Using VASP with r2SCAN, the density of states near the Fermi level and substitution energy were calculated for each of 7 molybdenum-doped crystals that contain boron, and the table records the results.

| crystal | crystal structure | defect | DOS within 0.4 eV of the Fermi level (states/eV per atom) | substitution energy (eV) |
|---|---|---|---|---|
| ZrB2 | P6/mmm | Mo-doped, cell of 54 atoms | 0.149 | 2.60 |
| HfB2 | P6/mmm | Mo-doped, cell of 24 atoms | 0.154 | 2.41 |
| TiB2 | P6/mmm | Mo-doped, cell of 24 atoms | 0.207 | 2.09 |
| ScB2 | P6/mmm | Mo-doped, cell of 54 atoms | 0.249 | 0.25 |
| ThWB4 | Cmmm | Mo-doped, cell of 24 atoms | 0.309 | -0.28 |
| NbB2 | P6/mmm | Mo-doped, cell of 24 atoms | 0.315 | 1.43 |
| TiNbB2 | Amm2 | Mo-doped, cell of 28 atoms | 0.354 | 0.10 |

The highest substitution energy in the table belonged to Mo-doped ZrB2, at 2.60 eV, while Mo-doped ThWB4 had the lowest substitution energy, at -0.28 eV. On the whole, the substitution energy was lower where the density of states near the Fermi level was higher. One exception was Mo-doped NbB2. Its density of states near the Fermi level of 0.315 states/eV per atom was higher than the 0.249 states/eV per atom of Mo-doped ScB2, but its substitution energy of 1.43 eV was higher than the 0.25 eV of Mo-doped ScB2. Although their densities of states near the Fermi level were close (0.309 states/eV per atom for Mo-doped ThWB4, 0.315 states/eV per atom for Mo-doped NbB2), the substitution energies differed clearly: -0.28 eV against 1.43 eV. We treated the defects as neutral and referred their energies to the pure elements as the source and sink of atoms.